Each row is one of 15 crystals of space group R3m. The columns give elastic constant C12 and longitudinal speed of sound. Every value was calculated with MACE-MPA-0, using MACE 0.3.16.

| crystal | C12 (GPa) | longitudinal speed of sound (km/s) |
|---|---|---|
| CaZrPI | 16.40 | 4.00 |
| Li4ZnGaAg2 | 27.93 | 3.77 |
| Sn2Pb3Se4S | 28.24 | 3.23 |
| Mg2Zn2TeSe3 | 31.45 | 4.08 |
| Ga5SbAs4 | 35.76 | 4.27 |
| AgSnTeSe | 36.50 | 3.19 |
| MgZnSe2 | 37.37 | 4.41 |
| Ga2In3AsP4 | 45.35 | 4.84 |
| AlGa4As5 | 46.79 | 4.87 |
| CuSiAsS | 52.52 | 5.01 |
| MgCdO2 | 64.34 | 5.34 |
| Ga2In5N7 | 81.06 | 5.44 |
| Y2ScAlN4 | 131.16 | 7.96 |
| Zr2Hf3CN4 | 159.45 | 6.53 |
| Zr2HfNbN4 | 180.26 | 6.87 |

The elastic constant C12 and the longitudinal speed of sound tend to rise together. Crystals with a higher elastic constant C12 mostly have a higher longitudinal speed of sound. The trend fails for AgSnTeSe and CaZrPI. By elastic constant C12, AgSnTeSe is ahead: 36.50 GPa against 16.40 GPa. By longitudinal speed of sound, the result is lower for AgSnTeSe: 3.19 km/s against 4.00 km/s.

Mean longitudinal speed of sound: 6.70 km/s for the 4 crystals that contain nitrogen, 4.27 km/s for all others. At the top of the longitudinal speed of sound range is Y2ScAlN4, with 7.96 km/s. At the bottom is AgSnTeSe, with 3.19 km/s.